The table lists the band gap, electron affinity and ionisation energy of 13 films with (001) faces. All values were calculated with LDA in GPAW. A separate relaxation with PBEsol gave the crystal structures used here.

| crystal | crystal structure | film | band gap (eV) | electron affinity (eV) | ionisation energy (eV) |
|---|---|---|---|---|---|
| KF(001) | rock salt | 10.6 Å | 5.452 | 0.957 | 6.410 |
| RbCl(001) | rock salt | 13.1 Å | 4.589 | 1.677 | 6.266 |
| ZrO2(001) | – | 8 Å, Zr at the surface | 2.963 | 2.522 | 5.485 |
| NaSb(001) | P2_1/c | 16.4 Å | 0.634 | 2.992 | 3.626 |
| SnF2(001) | P4_12_12 | 6.1 Å | 2.841 | 3.066 | 5.907 |
| HfO2(001) | P2_1/c | 5.2 Å | 4.176 | 3.303 | 7.478 |
| PbTe(001) | – | 10 Å, Pb at the surface | 0.766 | 3.864 | 4.630 |
| LiGaO2(001) | P4_12_12 | 9.6 Å | 2.609 | 4.048 | 6.656 |
| BaTiAg2Se4(001) | I222 | 12.6 Å | 0.683 | 4.605 | 5.287 |
| SiO2(001) | P4_32_12 | 5.3 Å | 3.376 | 4.610 | 7.986 |
| KSbF6(001) | Fm-3m | 13.6 Å | 5.185 | 4.668 | 9.853 |
| AgCl(001) | rock salt | 5.4 Å | 1.132 | 4.837 | 5.969 |
| TiGe2O6(001) | C2 | 11.6 Å | 3.494 | 5.128 | 8.623 |

The band gap and the ionisation energy tend to rise together. A larger band gap usually goes with a higher ionisation energy. KF(001) and TiGe2O6(001) break the pattern. The band gap is 5.452 eV for KF(001) and 3.494 eV for TiGe2O6(001). The ionisation energy is 6.410 eV for KF(001) and 8.623 eV for TiGe2O6(001), so that of KF(001) is lower. The mean band gap is 4.493 eV for the 3 crystals that contain fluorine. It is 2.442 eV for the remaining ones.